## Crystals of three elements compared by minimum optical phonon frequency, longitudinal speed of sound and transverse speed of sound

Below are the minimum optical phonon frequency, longitudinal speed of sound and transverse speed of sound of 9 crystals of three elements. The values are results of GFN1-xTB calculations carried out with tblite.

```
crystal    structure  min. optical phonon at Γ (cm⁻¹)  longitudinal speed of sound (km/s)  transverse speed of sound (km/s)
Si6SnPb        P-42m                             39.9                               5.212                               2.7
Al4InP5          R3m                             42.9                               6.374                               3.4
TiSi4C5        I-4m2                            137.0                               9.818                               5.3
Si2GeC         P-4m2                            155.3                               7.707                               4.3
Ga3In2As5       Imm2                             19.6                               4.085                               2.1
Si3Ge6Sn5        R3m                             20.1                               4.213                               1.9
In3AsP2           Cc                             34.1                               4.295                               2.1
HfTi6C7         R-3m                             75.5                               8.193                               4.6
Ga2InAs3       I-4m2                             34.9                               4.123                               2.1
```

- There is a tendency for the longitudinal speed of sound to be higher in crystals whose transverse speed of sound is higher.
- One exception is Ga3In2As5. Its transverse speed of sound is higher than that of Si3Ge6Sn5 (2.1 km/s against 1.9 km/s), but its longitudinal speed of sound, 4.085 km/s, is lower than that of Si3Ge6Sn5, 4.213 km/s.
- Averaged over the 3 crystals that contain carbon, the longitudinal speed of sound is 8.573 km/s, compared with 4.717 km/s for the remaining crystals.
- The longitudinal speed of sound ranges from 4.085 km/s for Ga3In2As5 to 9.818 km/s for TiSi4C5.